Table of maximum zone-centre phonon frequency without LO shift, volume per atom and minimum optical phonon frequency for crystals of space group P4/mmm

Listed are 10 crystals of space group P4/mmm with their maximum zone-centre phonon frequency without LO shift, volume per atom and minimum optical phonon frequency, as calculated by PBE in VASP 6.6.1.

```
crystal,"max. phonon at Γ, no LO shift (cm⁻¹)",volume per atom (Å³),min. optical phonon at Γ (cm⁻¹)
Ti3NbN4,572.43,9.9,149
Al2Cu,338.98,16.4,132
Li2MgSb,336.97,19.7,131
Ru2SiGe,268.13,13.3,127
Ga2Co,242.92,14.5,112
Zn3SnTe4,137.42,26.3,-67
NaLaTi2O6,749.11,11.9,-68
KLaTi2O6,707.15,12.2,-113
CaHfSO2,529.07,17.1,-195
LaScGa2O6,790.46,11.4,-275
```

On the whole, the maximum zone-centre phonon frequency without LO shift is lower where the volume per atom is larger, although the tendency is not strict. An exception is seen for CaHfSO2 and Ru2SiGe: CaHfSO2 has the larger volume per atom of the two (17.1 Å³ against 13.3 Å³), yet its maximum zone-centre phonon frequency without LO shift is higher (529.07 cm⁻¹ against 268.13 cm⁻¹). Another exception is given by Li2MgSb and Ga2Co. Although Li2MgSb has a larger volume per atom than Ga2Co, 19.7 Å³ versus 14.5 Å³, a maximum zone-centre phonon frequency without LO shift of 336.97 cm⁻¹ is computed for it, which is higher than the 242.92 cm⁻¹ of Ga2Co. Averaged over the 3 crystals that contain titanium, the volume per atom is 11.3 Å³. For the remaining crystals the average is 17.0 Å³. At the ends of the range of the volume per atom stand Zn3SnTe4 (26.3 Å³) and Ti3NbN4 (9.9 Å³). In the table of phonon frequencies, negative values are used to denote imaginary frequencies. Where these appear, the structure is not stable in this form. Calculations of this kind do not show whether all of these crystals can be made, and some of them exist only on paper.